# Results for crystals that contain iron: net spin moment per atom and formation energy

For 11 crystals that contain iron, the table shows net spin moment per atom and formation energy. These are results of PBEsol calculations run in Quantum ESPRESSO 7.5. Mean atomic mass is not a calculated result. It follows from the formula.

```
crystal                    net moment per atom (μB)  mean atomic mass (u)  formation energy (eV/atom)
Sr3MgFe2O6 (P4/mmm)                             0.5                    41                     -2.1810
Fe2SiO4 (spinel)                                1.1                    29                     -1.7736
MgFePb2O4 (Pmmm)                                0.4                    70                     -1.2741
LaFeS3 (cubic perovskite)                       0.5                    58                     -1.1649
Fe2SiGe3 (Fmm2)                                 0.0                    60                     -0.1976
MnFe2Ni5Pt4 (Pmmm)                              1.2                   103                     -0.1936
FeCoNi3Pt3 (P-4m2)                              1.0                   110                     -0.1033
Fe7Pd6Pt (P4/mmm)                               1.6                    87                     -0.0741
Fe2Ni (I4/mmm)                                  1.8                    57                     -0.0082
MnFeNiPd (P4mm)                                 1.9                    69                     -0.0005
Fe4Ni (I4/mmm)                                  2.2                    56                      0.0351
```

- A higher formation energy tends to go with a larger net spin moment per atom, though not in every case.
- Fe2SiGe3 and Fe2SiO4 are an exception. The formation energy of Fe2SiGe3, -0.1976 eV/atom, exceeds that of Fe2SiO4, -1.7736 eV/atom, yet the net spin moment per atom of Fe2SiGe3 is smaller: 0.0 μB against 1.1 μB.
- The 3 crystals that contain oxygen have a mean formation energy of -1.7429 eV/atom. The others average -0.2134 eV/atom.